Point defects in crystals that contain nitrogen: calculated change in volume per atom and distance to the site's neighbours

For 9 point defects in crystals that contain nitrogen, we calculated the change in volume per atom and distance to the site's neighbours with PBE, using VASP. The results are given below.

```
crystal   crystal structure                      defect  change in volume (%)  mean distance to neighbours (Å)
ScN               rock salt                     6.25% O                 -0.32                             2.29
GaInAsN                 R3m  Cd-doped, cell of 28 atoms                 -0.10                             2.38
InN                wurtzite                    5.56% Sn                  0.28                             2.12
Sc3InN4                Fmmm   C-doped, cell of 32 atoms                  0.71                             2.30
Ga3AlN4                  Pm                     12.5% C                  1.85                             1.98
Al2PN                  P3m1   O-doped, cell of 36 atoms                  1.89                             2.20
TaWMoN3                P3m1  Cl-doped, cell of 24 atoms                  5.41                             2.44
Ge2SiN4              P2_1/m   S-doped, cell of 28 atoms                  6.16                             2.22
Si3Ge3N8                 C2  Bi-doped, cell of 28 atoms                  6.23                             2.21
```

Values of the change in volume per atom lie between -0.32 %, for ScN with 6.25% O, and 6.23 %, for Bi-doped Si3Ge3N8. Across these crystals, the distance to the site's neighbours does not follow the change in volume per atom in any clear way. Separating the 3 crystals that contain indium from the rest gives a mean change in volume per atom of 0.30 % for this group and 3.54 % for the remainder.